Ran 11 point defects in crystals that contain aluminium in the unnamed code with r2SCAN. The table lists the resulting maximum atomic spin moment, outward shift of the neighbours and maximum gap near the Fermi level.

| crystal | crystal structure | defect | max. spin moment of an atom (μB) | mean outward shift of neighbours (Å) | max. gap near the Fermi level (eV) |
|---|---|---|---|---|---|
| Sc3AlGa2N6 | Cm | Ga vacancy (site 2 of 2), cell of 35 atoms | 0.593 | 0.284 | 1.7 |
| GaAlN2 | P3m1 | Al vacancy (site 1 of 3), cell of 47 atoms | 0.575 | 0.233 | 1.2 |
| Na7Al3O8 | P-1 | Na vacancy (site 4 of 7), cell of 35 atoms | 0.231 | 0.200 | 3.5 |
| YAlO3 | R32 | Y vacancy, cell of 39 atoms | 0.467 | 0.189 | 4.1 |
| AlGaB4N6 | Cm | N vacancy (site 4 of 6), cell of 35 atoms | 0.119 | 0.175 | 1.5 |
| TaNbAl2O8 | Cm | Al vacancy (site 1 of 2), cell of 35 atoms | 0.666 | 0.145 | 3.1 |
| Na3LiAl4O8 | C2 | Na vacancy (site 2 of 2), cell of 31 atoms | 0.137 | 0.077 | 4.6 |
| AlIn2Cu3O6 | C2/m | Cu vacancy (4-fold site), cell of 35 atoms | 0.178 | 0.065 | 1.0 |
| AlGa2N3 | Cm | N vacancy (site 6 of 6), cell of 35 atoms | 0.069 | -0.039 | 2.3 |
| ZnAl2Se4 | I-4 | Zn vacancy, cell of 34 atoms | 0.202 | -0.081 | 2.5 |
| Al4GaP5 | Imm2 | P vacancy (next to 3 Al and 1 Ga), cell of 29 atoms | 0.090 | -0.188 | 0.8 |

The maximum atomic spin moment of the Al vacancy in TaNbAl2O8 is the largest here, 0.666 μB. That of the N vacancy in AlGa2N3 is the smallest, 0.069 μB. Crystals with a larger outward shift of the neighbours mostly have a larger maximum atomic spin moment too. Not without exceptions. Not all pairs follow. For the Na vacancy in Na7Al3O8, outward shift of the neighbours is 0.200 Å and maximum atomic spin moment is 0.231 μB. For the Al vacancy in TaNbAl2O8, outward shift of the neighbours is 0.145 Å and maximum atomic spin moment is 0.666 μB. So the larger outward shift of the neighbours comes with the smaller maximum atomic spin moment here.